Computed lattice parameter a and transverse speed of sound for crystals of space group P-3

Calculations with PET-MAD-S 1.6 in UPET provided the lattice parameter a and transverse speed of sound of 6 crystals of space group P-3, which are listed in the table below.

| crystal | a (Å) | transverse speed of sound (km/s) |
|---|---|---|
| Ta4CN | 5.36 | 2.9 |
| TiTl2As2S6 | 6.58 | 1.8 |
| Tl2SnAs2S6 | 6.70 | 1.7 |
| HfTl2As2S6 | 6.72 | 1.6 |
| Cs3BiAs2F18 | 7.83 | 1.4 |
| Cs3Bi2AsF18 | 7.93 | 1.2 |

Among these crystals, Ta4CN has the highest transverse speed of sound, at 2.9 km/s, and Cs3Bi2AsF18 the lowest, at 1.2 km/s. Arranging the crystals by lattice parameter a gives the sequence by transverse speed of sound read backwards.